Crystals with the rock-salt structure: mean nearest-neighbour distances

The table lists the mean nearest-neighbour distances of 18 crystals with the rock-salt structure, which we calculate with PET-OMAD-S+D3(BJ) in UPET. Unlike the other columns, the mean atomic mass depends only on the formula.

| crystal | mean nearest-neighbour distance (Å) | mean atomic mass (u) |
|---|---|---|
| BaTe | 3.419 | 132 |
| SrSe | 3.056 | 83 |
| AgI | 2.945 | 117 |
| MgTe | 2.904 | 76 |
| CaS | 2.778 | 36 |
| RbF | 2.766 | 52 |
| BaO | 2.729 | 77 |
| AgCl | 2.684 | 72 |
| LiBr | 2.653 | 43 |
| SrO | 2.537 | 52 |
| LiCl | 2.490 | 21 |
| YN | 2.408 | 51 |
| NaF | 2.289 | 21 |
| BeS | 2.275 | 21 |
| ScN | 2.213 | 29 |
| ZnO | 2.119 | 41 |
| AlN | 2.009 | 20 |
| LiF | 1.977 | 13 |

Where the mean nearest-neighbour distance is larger, the mean atomic mass is usually higher too. CaS and SrO run against this tendency: CaS has the larger mean nearest-neighbour distance of the two (2.778 Å against 2.537 Å), yet its mean atomic mass, 36 u, is lower than that of SrO, 52 u.